Results for crystals that contain tellurium: formation energy, volume per atom and minimum direct gap

For 10 crystals that contain tellurium, the formation energy, volume per atom and minimum direct gap were calculated with LDA using CP2K. The results are collected in the following table.

| crystal | formation energy (eV/atom) | volume per atom (Å³) | minimum direct gap (eV) |
|---|---|---|---|
| MgTe (NiAs type) | −0.8083 | 25.89 | 1.842 |
| ZnTe (zinc blende) | −0.4239 | 27.34 | 1.379 |
| Mg4TeSeS2 (P3m1) | −1.1792 | 25.70 | 1.142 |
| Zn5HgTe6 (Cm) | −0.3728 | 28.32 | 0.964 |
| ZnCdTe2 (P-4m2) | −0.3873 | 30.32 | 0.906 |
| SbTeI (P3m1) | −0.4233 | 34.46 | 0.753 |
| ZnCd3Te4 (P3m1) | −0.3638 | 31.98 | 0.689 |
| Zn6Te2Se3S (P3m1) | −0.5931 | 23.08 | 0.330 |
| Sb2As2Te3S3 (Cm) | −0.1100 | 25.24 | 0.314 |
| BiSb3Te3S3 (Cm) | −0.2131 | 27.21 | 0.295 |

Of all crystals listed, MgTe shows the largest minimum direct gap (1.842 eV). At the other end of the range stands BiSb3Te3S3, with 0.295 eV. The minimum direct gap and the formation energy show a broad tendency to run in opposite directions. Crystals with a larger minimum direct gap mostly have a lower formation energy. The trend does not hold for all pairs. The minimum direct gap of Zn5HgTe6 is larger than that of Zn6Te2Se3S (0.964 eV against 0.330 eV), but its formation energy is higher (−0.3728 eV/atom against −0.5931 eV/atom). A comparison of group means shows that the 3 crystals that contain antimony average 0.454 eV in minimum direct gap, and the others 1.036 eV. Not all of these crystals need exist in practice. Calculations of this kind cannot show whether they can be made, and some exist only on paper.